Calculated mean nearest-neighbour distance and minimum direct gap of crystals that contain selenium

This table holds calculated values for 7 crystals that contain selenium. It gives their mean nearest-neighbour distance and minimum direct gap. r2SCAN in VASP was used. The column for mean atomic mass follows directly from each formula.

| crystal | structure | mean nearest-neighbour distance (Å) | minimum direct gap (eV) | mean atomic mass (u) |
|---|---|---|---|---|
| Na3PSe4 | I-43m | 2.507 | 1.532 | 52.0 |
| Y4Sb2Se3 | P-43m | 2.889 | 0.197 | 92.9 |
| Ge3Te2Se | P-3m1 | 2.907 | 0.228 | 92.0 |
| Cd6Se5S | P3m1 | 2.628 | 1.100 | 91.8 |
| Cd8Se5S3 | C2/m | 2.777 | 0.197 | 86.9 |
| RbSe3Cl | R3m | 2.675 | 1.280 | 71.6 |
| Rb2Pd3Se4 | Fddd | 2.737 | 1.205 | 89.6 |

The minimum direct gap and the mean nearest-neighbour distance tend to move in opposite directions. A larger minimum direct gap mostly goes with a smaller mean nearest-neighbour distance. The tendency does not hold for Ge3Te2Se and Cd8Se5S3. The minimum direct gap of Ge3Te2Se is larger (0.228 eV, against 0.197 eV for Cd8Se5S3). Its mean nearest-neighbour distance is larger (2.907 Å, against 2.777 Å).